### Crystals of space group I4mm that contain sulfur: density of states near the Fermi level, lattice parameter a and density

For 6 crystals of space group I4mm that contain sulfur, we compute the density of states near the Fermi level, lattice parameter a and density with PBE, using CP2K, and collect the results in the table below.

```
crystal	DOS within 0.2 eV of the Fermi level (states/eV per atom)	a (Å)	density (g/cm³)
ZrMoS5	0.5	6.5312	2.3
ZnPb2TeS2	0.2	4.0880	6.4
HfMoS5	0.5	6.4959	3.0
TaVS5	0.6	6.3312	2.9
HgPb2TeS2	0.3	4.2018	7.5
TaNbS5	0.4	6.5089	3.0
```

The density of states near the Fermi level and the density mostly move in opposite directions: a higher density of states near the Fermi level usually comes with a lower density. TaVS5 does not follow this trend. Its density of states near the Fermi level is higher than that of ZrMoS5 (0.6 states/eV per atom against 0.5 states/eV per atom), but its density is higher (2.9 g/cm³ against 2.3 g/cm³). The highest density we find is that of HgPb2TeS2, 7.5 g/cm³, and the lowest density is that of ZrMoS5, 2.3 g/cm³. Compared with measurements, PBE usually predicts slightly larger volumes and therefore slightly lower densities.